### Results for crystals that contain zirconium: maximum atomic spin moments

We calculate maximum atomic spin moments for 13 crystals that contain zirconium with r2SCAN, running VASP 6.6.1, and list the results below. We take structures that were relaxed beforehand with PBEsol, not with the method of these calculations. Unlike the other columns, the mean atomic mass is read off the formula rather than computed.

| crystal | structure | max. spin moment of an atom (μB) | mean atomic mass (u) |
|---|---|---|---|
| ZrVTe8 | P422 | 1.407 | 116 |
| ZrCoSb | half-Heusler | 1.375 | 91 |
| ZrGa2Fe2 | I4/mmm | 2.622 | 68 |
| KLaZrRuO6 | F-43m | 1.452 | 47 |
| ZrVCl6 | Fm-3m | 2.535 | 44 |
| ZrIrMo2Si4 | Pm | 0.562 | 73 |
| ZrMn2 | P6_3/mmc | 2.270 | 67 |
| Zr2VN | P6_3/mmc | 1.666 | 62 |
| CaZrRu2O6 | R32 | 0.780 | 43 |
| Zr2TiTaO8 | C2/m | 0.834 | 45 |
| ErZrC4 | Pmmm | 2.709 | 51 |
| LaNd3Zr4O14 | R-3m | 2.677 | 53 |
| ZrTi2TaO8 | Cmm2 | 0.526 | 41 |

The mean atomic mass and the maximum atomic spin moment vary here without any clear connection. For the maximum atomic spin moment, ErZrC4 leads the table with 2.709 μB, and ZrTi2TaO8 comes last with 0.526 μB. The calculations say nothing about whether all these crystals can be made. Some exist only on paper.